We report here the maximum gap near the Fermi level and defect formation energy of 9 fluorine interstitials. Each value comes from a PBEsol calculation run in GPAW.

```
crystal    crystal structure                                                                      defect  max. gap near the Fermi level (eV)  defect formation energy (eV)
MgZn2CdS4               P3m1  F interstitial, +1.5% biaxial strain in the (0001) plane, cell of 33 atoms                                 1.8                          -2.0
PbS                rock salt                                            F interstitial, cell of 33 atoms                                 0.2                          -1.9
Si                   diamond                                            F interstitial, cell of 33 atoms                                 0.3                          -1.5
BaIF                  P4/nmm                                            F interstitial, cell of 25 atoms                                 3.1                          -1.2
S                     P3_121                                            F interstitial, cell of 25 atoms                                 1.6                          -0.9
Si3PbO8                   C2                                            F interstitial, cell of 25 atoms                                 3.3                           0.1
GeSnO4                  Cmmm                                            F interstitial, cell of 25 atoms                                 1.1                           1.5
MgF2                P4_2/mnm   F interstitial, −2.4% biaxial strain in the (001) plane, cell of 25 atoms                                 5.8                           6.8
CaF2                  I4/mmm   F interstitial, +1.5% biaxial strain in the (001) plane, cell of 25 atoms                                 7.0                           7.0
```

When the crystals are compared pairwise, the one with the larger maximum gap near the Fermi level mostly has the higher defect formation energy too. An exception is found in the F interstitial in BaIF and the F interstitial in GeSnO4. The maximum gap near the Fermi level is 3.1 eV for the F interstitial in BaIF and 1.1 eV for the F interstitial in GeSnO4, so the F interstitial in BaIF has the larger maximum gap near the Fermi level, while its defect formation energy, -1.2 eV, is lower than that of the F interstitial in GeSnO4, 1.5 eV. At the upper end of the defect formation energy column stands the F interstitial in CaF2 with 7.0 eV. At the lower end stands the F interstitial in MgZn2CdS4 with -2.0 eV.

The defects are treated as neutral. Atoms added or removed are exchanged with the pure elements, and the energies are given on that basis.